This report covers 12 point defects in crystals that contain yttrium. Their maximum gap near the Fermi level and maximum atomic spin moment were obtained from PBE calculations carried out with the unnamed plane-wave code.

| crystal | crystal structure | defect | max. gap near the Fermi level (eV) | max. spin moment of an atom (μB) |
|---|---|---|---|---|
| YScSi2O7 | C2 | Si vacancy, cell of 32 atoms | 4.0 | 0.93 |
| La2Lu2Y2O9 | P3m1 | N-doped, cell of 45 atoms | 3.4 | 0.47 |
| YScTa2O8 | P2 | 12.5% F | 3.2 | 0.14 |
| Y2Ge2O7 | Fd-3m | Ga-doped, cell of 44 atoms | 3.1 | 0.06 |
| LaYNb2O8 | C2 | Nb vacancy (site 1 of 2), cell of 23 atoms | 2.5 | 0.92 |
| Y2Al2GaInN6 | P1 | N vacancy (site 1 of 6), cell of 35 atoms | 1.8 | 0.05 |
| Y2AlGa2InN6 | P1 | Y vacancy (site 1 of 2), cell of 35 atoms | 1.4 | 0.54 |
| YAlGa4N6 | Cm | Ga vacancy (site 2 of 2), cell of 35 atoms | 1.3 | 0.50 |
| EuY2Se4 | I-42d | Sr-doped, cell of 28 atoms | 0.9 | 6.65 |
| YGaIn2N4 | Cm | Ga vacancy, cell of 31 atoms | 0.4 | 0.54 |
| YGa9In2N12 | P1 | Ga vacancy (site 4 of 9), cell of 23 atoms | 0.3 | 0.53 |
| Ba2YInTe5 | Cmc2_1 | Te-on-In antisite, cell of 36 atoms | 0.3 | 0.27 |

We looked for a trend between the maximum gap near the Fermi level and the maximum atomic spin moment here and found none worth stating.